Crystals of three elements: longitudinal speed of sound and maximum zone-centre phonon frequency without LO shift

The table below lists the longitudinal speed of sound and maximum zone-centre phonon frequency without LO shift of 13 crystals of three elements. All values were calculated with HSE06 in the unnamed code.

| crystal | longitudinal speed of sound (km/s) | max. phonon at Γ, no LO shift (cm⁻¹) |
|---|---|---|
| ScHfSn (P4/nmm) | 4.198 | 200.60 |
| In3BN4 (P-43m) | 6.605 | 704.41 |
| V2FeW (Heusler) | 6.183 | 272.36 |
| GaIrO4 (I4_1md) | 6.737 | 776.71 |
| NiAu2Sn (P4/mmm) | 3.373 | 156.15 |
| ZrNiGe2 (P4/nmm) | 5.389 | 269.26 |
| HfMoSi (P-62m) | 5.574 | 407.64 |
| InNi2Au (P4/mmm) | 4.425 | 218.85 |
| La2CuAu (P4/mmm) | 3.245 | 112.72 |
| TaMo2N3 (R32) | 7.658 | 569.72 |
| Hf2AlN (R-3m) | 5.274 | 545.84 |
| NiPt2Sn (P4/mmm) | 4.526 | 199.34 |
| LaWO4 (Cmmm) | 5.798 | 812.34 |

In this table, a higher maximum zone-centre phonon frequency without LO shift mostly comes with a higher longitudinal speed of sound. We should read this as a tendency, since not every pair of crystals follows it. We can see an exception when we compare LaWO4 with TaMo2N3. LaWO4 has the higher maximum zone-centre phonon frequency without LO shift (812.34 cm⁻¹ against 569.72 cm⁻¹), and yet its longitudinal speed of sound of 5.798 km/s is lower than the 7.658 km/s of TaMo2N3. The crystal with the highest maximum zone-centre phonon frequency without LO shift is LaWO4 (812.34 cm⁻¹), and the one with the lowest maximum zone-centre phonon frequency without LO shift is La2CuAu (112.72 cm⁻¹).